### Screening results: Fermi velocity, lattice parameter c and volume per atom for crystals of space group P4/nmm

This table brings together the Fermi velocity, lattice parameter c and volume per atom of 7 crystals of space group P4/nmm. The numbers come from calculations with PBE+D3(BJ) in GPAW. The column with the mean atomic mass needs no calculation, since it follows from the chemical formula.

```
crystal  mean Fermi velocity (×10⁵ m/s)  c (Å)  mean atomic mass (u)  volume per atom (Å³)
NiS                                3.37   4.48                  45.4                  15.6
NiSe                               3.17   5.16                  68.8                  16.6
CoSe                               2.32   5.29                  69.0                  17.0
InP                                3.80   4.18                  72.9                  21.2
FeTe                               3.29   6.26                  91.7                  20.4
InSb                               6.32   4.71                 118.3                  27.3
InBi                               6.60   4.88                 161.9                  29.4
```

Among these crystals, InBi has the highest Fermi velocity, at 6.60 ×10⁵ m/s, while CoSe has the lowest Fermi velocity, at 2.32 ×10⁵ m/s. Sorting the table by Fermi velocity shows that the volume per atom mostly increases along with it, in the sense that a higher Fermi velocity tends to go with a larger volume per atom. Compare NiS with CoSe: the Fermi velocity is higher for NiS (3.37 ×10⁵ m/s against 2.32 ×10⁵ m/s), while the volume per atom is smaller (15.6 Å³ against 17.0 Å³). Of all the crystals, 3 contain indium. Their mean Fermi velocity is 5.57 ×10⁵ m/s, against 3.04 ×10⁵ m/s for the remaining ones.